Below are PBEsol values of ionisation energy, surface energy and electron affinity for 12 films with (010) faces, obtained with GPAW.

| crystal | crystal structure | film | ionisation energy (eV) | surface energy (J/m²) | electron affinity (eV) |
|---|---|---|---|---|---|
| Cd3HgTe4(010) | Cm | 4.6 Å | 5.47 | 0.20 | 3.40 |
| Mg2Cd3Te3Se2(010) | Cm | 8.9 Å | 5.64 | 0.34 | 3.81 |
| BiF3(010) | Pnma | 10.8 Å | 8.30 | 0.34 | 3.74 |
| ZrHfS4(010) | P2_1/c | 6.3 Å | 6.75 | 0.49 | 4.58 |
| AlGaInSb3(010) | Cm | 6.6 Å | 4.75 | 0.53 | 4.72 |
| AlGa2SbAs2(010) | Imm2 | 4.1 Å | 4.99 | 0.54 | 3.92 |
| Al2Ga4Sb3As3(010) | Cm | 18.8 Å | 4.68 | 0.61 | 4.41 |
| Zn2NCl(010) | Pna2_1 | 7.3 Å | 6.28 | 0.77 | 4.04 |
| HfTiO4(010) | Pc | 10.5 Å | 7.93 | 0.79 | 4.75 |
| PdSeS(010) | Pca2_1 | 11.4 Å | 5.28 | 0.89 | 5.18 |
| TiO2(010) | Pbca | 13.8 Å | 7.79 | 1.05 | 5.48 |
| MgZn3O4(010) | Amm2 | 11.7 Å | 5.97 | 2.83 | 5.88 |

A higher surface energy tends to go with a larger electron affinity. Counter to this, the electron affinity of Zn2NCl(010) (4.04 eV) is smaller than that of AlGaInSb3(010) (4.72 eV), although Zn2NCl(010) has the higher surface energy (0.77 J/m² against 0.53 J/m²). Among these crystals, MgZn3O4(010) shows the largest electron affinity and Cd3HgTe4(010) the smallest, with 5.88 eV and 3.40 eV.